The change in volume per atom and distance to the site's neighbours of 10 point defects in crystals that contain sulfur are tabulated below. I obtained them from calculations with PBE, carried out in VASP.

```
crystal    crystal structure                                              defect  change in volume (%)  mean distance to neighbours (Å)
Sr2SeS                P4/nmm                                              25% Sb                   3.2                             3.21
SnPb3S4               P4/mmm                                             12.5% I                   6.1                             3.17
ScAgS2                   R3m                          Sb-doped, cell of 28 atoms                   2.1                             2.88
Mg3ZnS4                Pm-3m                                            16.7% In                   3.7                             2.67
ZnCd2SeS2               Imm2                                              25% In                   3.2                             2.63
CdS                 wurtzite  5.56% As, −0.8% biaxial strain in the (0001) plane                   0.8                             2.62
Zn3HgSeS3               P3m1                          Au-doped, cell of 32 atoms                  -1.3                             2.55
CuInS2                 I-42d                          Cd-doped, cell of 32 atoms                  -0.2                             2.55
AlInS3                   R-3                          Zn-doped, cell of 30 atoms                   0.7                             2.51
HfSnS4                   I-4                          Mo-doped, cell of 30 atoms                  -0.9                             2.29
```

I see a tendency for the change in volume per atom to follow the distance to the site's neighbours: where the distance to the site's neighbours is larger, the change in volume per atom is mostly larger too. One exception is Sr2SeS with 25% Sb: its distance to the site's neighbours is larger than that of Mg3ZnS4 with 16.7% In (3.21 Å against 2.67 Å), yet its change in volume per atom is smaller (3.2 % against 3.7 %). Sr2SeS with 25% Sb has the largest distance to the site's neighbours in the table, at 3.21 Å, and Mo-doped HfSnS4 the smallest distance to the site's neighbours, at 2.29 Å.